Below are the minimum direct gap and ionisation energy of 14 films with (110) faces. Each value was computed with r2SCAN in GPAW.

| crystal | crystal structure | film | minimum direct gap (eV) | ionisation energy (eV) |
|---|---|---|---|---|
| SiGeO4(110) | I4_1md | 4.3 Å | 3.902 | 9.089 |
| HfSnO4(110) | I4_1md | 9.7 Å | 3.057 | 8.152 |
| HfO2(110) | P4_2/mnm | 10.4 Å | 3.414 | 7.273 |
| SnS2(110) | I-42d | 11.7 Å | 1.927 | 6.779 |
| HfSnS4(110) | Imma | 7.7 Å | 1.224 | 6.424 |
| AlN(110) | zinc blende | 13.9 Å | 3.458 | 5.785 |
| ZnTe(110) | zinc blende | 4.4 Å | 2.755 | 5.622 |
| InN(110) | zinc blende | 8.8 Å | 0.645 | 5.317 |
| InSb(110) | zinc blende | 7.0 Å | 1.063 | 4.811 |
| SiGe(110) | zinc blende | 15.9 Å, H-capped | 1.110 | 4.563 |
| TiCoBi(110) | half-Heusler | 4.2 Å | 0.516 | 4.210 |
| Cs2Te3(110) | Cmc2_1 | 13.7 Å | 1.029 | 4.107 |
| Na3Sb(110) | Fm-3m | 5.3 Å | 0.582 | 3.042 |
| CsNa2Bi(110) | Heusler | 5.7 Å | 0.371 | 2.064 |

SiGeO4(110) has the largest minimum direct gap in the table (3.902 eV). The smallest minimum direct gap is found for CsNa2Bi(110) (0.371 eV). In most of the table, where the minimum direct gap is larger, the ionisation energy is higher as well. The tendency does not hold for AlN(110) and HfSnO4(110). The minimum direct gap of AlN(110), 3.458 eV, is larger than that of HfSnO4(110), 3.057 eV, but its ionisation energy, 5.785 eV, is lower than the 8.152 eV of HfSnO4(110). The tendency is also broken by ZnTe(110) and HfSnS4(110). Although the minimum direct gap of ZnTe(110) is larger, at 2.755 eV against 1.224 eV, its ionisation energy of 5.622 eV is lower than the 6.424 eV of HfSnS4(110). Among the 3 crystals that contain oxygen, the minimum direct gap averages 3.458 eV, and among the others it averages 1.335 eV.